### Table: density and Debye temperature of crystals that contain bismuth

Below are 11 crystals that contain bismuth. Their density and Debye temperature come from calculations with PET-OMat-S, run in UPET.

```
crystal            density (g/cm³)  elastic Debye temperature (K)
LuBi (rock salt)             10.47                          167.1
YPbBi2 (P4/mmm)               9.76                          124.3
InCu4Bi (F-43m)               9.69                          186.8
AlNiPdBi (Pmn2_1)             9.54                          226.0
TiRuBi2O6 (R-3)               8.91                          367.0
BaHfBiSb (R3m)                8.01                          178.5
TaBiSe4 (Cm)                  6.56                          114.4
ZnBiS (Pnma)                  6.12                          133.8
Sc3BBi (Pm-3m)                5.70                          395.2
Li2MgBi (P4/mmm)              4.84                          262.9
KNa2Bi (Heusler)              3.84                          162.9
```

Knowing the density of a crystal here tells us little about its Debye temperature. The two are not clearly related. For the Debye temperature, the two ends of the range are Sc3BBi and TaBiSe4. Sc3BBi sits at the top with 395.2 K, and TaBiSe4 sits at the bottom with 114.4 K.